### Mean nearest-neighbour distance and energy above the bulk of sheets that contain germanium

The table below gathers 10 sheets that contain germanium and gives their mean nearest-neighbour distance and energy above the bulk, all calculated with MACE-MPA-0+D3(BJ) in MACE 0.3.16.

```
crystal	form	mean nearest-neighbour distance (Å)	energy above the bulk (J/m²)
Y2GeI2	single layer	2.99	0.3
GeSnBi4Se8	single layer	2.83	0.4
NaGeI3	single layer	2.80	0.3
GeSn3Se8	single layer	2.66	0.4
GeSn2Se6	single layer	2.65	0.4
InGeTe3	single layer	2.64	0.4
GeSeS	single layer	2.47	0.5
GeP	single layer	2.36	0.6
GeSnS4	3 layers	2.27	0.4
Ge2CO2	single layer	1.86	0.8
```

In most cases, the crystals with the higher energy above the bulk turn out to be the ones with the smaller mean nearest-neighbour distance. The trend does not always hold. GeSeS has a higher energy above the bulk than GeSnS4 (0.5 J/m² against 0.4 J/m²), yet its mean nearest-neighbour distance is larger: 2.47 Å compared with 2.27 Å. Of all the crystals listed, Y2GeI2 has the largest mean nearest-neighbour distance, namely 2.99 Å, and Ge2CO2 the smallest, namely 1.86 Å.